This table covers 9 films that contain oxygen. For each crystal it gives electron affinity and ionisation energy, as calculated with PBEsol in Quantum ESPRESSO 7.5.

```
crystal           crystal structure    film  electron affinity (eV)  ionisation energy (eV)
Li2MnO2F(010)                    Cc   4.4 Å                   3.660                   4.087
Cu2O(111)                     Pn-3m   7.3 Å                   4.259                   4.888
AlGaCu2O4(10-10)              P-3m1   5.0 Å                   3.957                   4.975
LiGaO2(100)                  Pna2_1   8.1 Å                   3.735                   5.756
Nb2O5(100)                     C2/m  19.3 Å                   4.693                   5.799
SrHfO3(100)                    Pnma   8.6 Å                   2.295                   5.883
TeO2(001)                  P4_32_12   7.4 Å                   2.823                   6.221
ZnBeO2(110)                   I-42d   4.5 Å                   3.521                   6.344
MnO2(001)                      Pnma   7.0 Å                   5.987                   6.355
```

Of the crystals in the table, MnO2(001) has the largest electron affinity, at 5.987 eV. The smallest electron affinity belongs to SrHfO3(100), at 2.295 eV. In this table the ionisation energy and the electron affinity show no clear relation.